### Calculated formation energy, degree of spin polarisation near the Fermi level and volume per atom for crystals that contain tin

The table below lists formation energy, degree of spin polarisation near the Fermi level and volume per atom for 20 crystals that contain tin. All values are calculated, using PBEsol in VASP.

| crystal | structure | formation energy (eV/atom) | degree of spin polarisation (%) | volume per atom (Å³) |
|---|---|---|---|---|
| NdAgSn | P6_3mc | -0.60 | 85.5 | 24.55 |
| NdAu2Sn2 | I4/mmm | -0.53 | 77.5 | 23.80 |
| SrVSi2Sn2 | Amm2 | 0.16 | 41.8 | 22.27 |
| CaCoNiSn2 | I-4m2 | -0.30 | 8.8 | 19.71 |
| MnSn2 | I4/mcm | -0.06 | 33.0 | 18.76 |
| MnSnAsN | P3m1 | 0.12 | 15.4 | 17.75 |
| Co3Au3Sn2 | R-3m | 0.13 | 55.4 | 16.38 |
| ZrCo2Sn | Heusler | -0.44 | 43.1 | 14.91 |
| Nd2HgSnO6 | P4/mmm | -1.83 | 92.9 | 14.28 |
| CoRu2Sn | Heusler | 0.16 | 23.5 | 14.26 |
| Co2NiCuSn2 | Immm | 0.03 | 6.3 | 14.04 |
| Cu2HgSnO4 | I-42m | -0.68 | 46.4 | 13.70 |
| Mn3Fe3Sn2 | P-6m2 | 0.05 | 27.3 | 13.18 |
| ZrRuSnPbO6 | Imm2 | -1.79 | 70.5 | 13.18 |
| Mn3Ni3Sn2 | Amm2 | -0.03 | 8.0 | 13.08 |
| Sr2RuSnO6 | Fm-3m | -2.04 | 91.9 | 12.75 |
| TaRuSn2O6 | Fm-3m | -1.62 | 48.1 | 12.47 |
| Co2NiSn | P4/mmm | -0.01 | 77.0 | 12.40 |
| BaMn2SnO6 | P4/mmm | -1.87 | 84.5 | 11.31 |
| VSnO4 | Cmmm | -2.05 | 100.0 | 10.96 |

The degree of spin polarisation near the Fermi level ranges from 6.3 % for Co2NiCuSn2 to 100.0 % for VSnO4. If you sort by degree of spin polarisation near the Fermi level, the formation energy mostly drops as you go. A higher degree of spin polarisation near the Fermi level tends to mean a lower formation energy. Compare Co3Au3Sn2 with CaCoNiSn2. Co3Au3Sn2 has a higher degree of spin polarisation near the Fermi level (55.4 % against 8.8 %). Its formation energy, though, is higher: 0.13 eV/atom against -0.30 eV/atom. A similar degree of spin polarisation near the Fermi level doesn't mean a similar formation energy. NdAgSn has 85.5 % and BaMn2SnO6 has 84.5 %, yet their formation energies are -0.60 eV/atom and -1.87 eV/atom. The mean degree of spin polarisation near the Fermi level is 85.3 % for the 3 crystals that contain neodymium. For all others it is 45.9 %.

These calculations do not show whether all of these crystals can be made. Some exist only on paper.